Density and volume per atom of crystals of two elements

For 8 crystals of two elements, the table gives the density and volume per atom that PBE calculations in VASP yield. The mean atomic mass in the table follows from the formula rather than from the calculations.

| crystal | density (g/cm³) | mean atomic mass (u) | volume per atom (Å³) |
|---|---|---|---|
| Al4Te (P4/mmm) | 3.6 | 47 | 21.6 |
| CsO2 (I4/mmm) | 3.7 | 55 | 24.6 |
| MnB6 (P6/m) | 4.0 | 17 | 7.2 |
| InH (Pmmn) | 5.7 | 58 | 16.9 |
| AgO2 (Pa-3) | 6.0 | 47 | 12.9 |
| W2B5 (F-43m) | 8.6 | 60 | 11.6 |
| Rh3B (Cu3Au type) | 10.6 | 80 | 12.5 |
| ZnAu2 (I4/mmm) | 15.1 | 153 | 16.8 |

The lowest density belongs to Al4Te (3.6 g/cm³), the highest density to ZnAu2 (15.1 g/cm³). As a rule, the density is higher where the mean atomic mass is higher.

The tendency does not hold for Al4Te and MnB6. Although Al4Te has a higher mean atomic mass (47 u against 17 u), its density is lower than that of MnB6 (3.6 g/cm³ against 4.0 g/cm³). More room per atom explains the lower density of Al4Te: each atom occupies 21.6 Å³, against 7.2 Å³ in MnB6. This difference exceeds the effect of its heavier atoms.